## Crystals that contain bismuth: mean nearest-neighbour distance and formation energy

Here 11 crystals that contain bismuth are set side by side by their mean nearest-neighbour distance and formation energy. Every value was computed with MACE-MPA-0 using MACE.

| crystal | structure | mean nearest-neighbour distance (Å) | formation energy (eV/atom) |
|---|---|---|---|
| ScAl2BiO6 | R32 | 1.98 | −2.73 |
| Ba2TaBiO6 | Fm-3m | 2.26 | −2.68 |
| TaNbBi2O8 | P2 | 2.03 | −2.32 |
| ScBiO3 | cubic perovskite | 2.21 | −2.19 |
| Al2Ga5BiO12 | R3 | 1.95 | −2.13 |
| KLiBi2O6 | R32 | 2.18 | −1.24 |
| BaSrFeBiSe6 | F-43m | 2.73 | −0.75 |
| LaMgBiSb | P4/nmm | 3.15 | −0.72 |
| SrMnPbBi | I4/mmm | 3.09 | −0.17 |
| Bi3As5Te6 | Pm | 2.83 | −0.05 |
| AuBi2Sb2 | Aea2 | 2.93 | 0.05 |

The largest mean nearest-neighbour distance in the table belongs to LaMgBiSb, at 3.15 Å, while Al2Ga5BiO12 sits at the other end with 1.95 Å. There is a general trend linking the two properties. Crystals whose formation energy is higher mostly have a mean nearest-neighbour distance that is larger too. Not every crystal follows suit. Although Al2Ga5BiO12 exceeds Ba2TaBiO6 in formation energy, with −2.13 eV/atom against −2.68 eV/atom, its mean nearest-neighbour distance of 1.95 Å is smaller than that of Ba2TaBiO6, which is 2.26 Å.

The calculations leave aside whether these crystals can all be synthesised, and indeed some of them are known only on paper.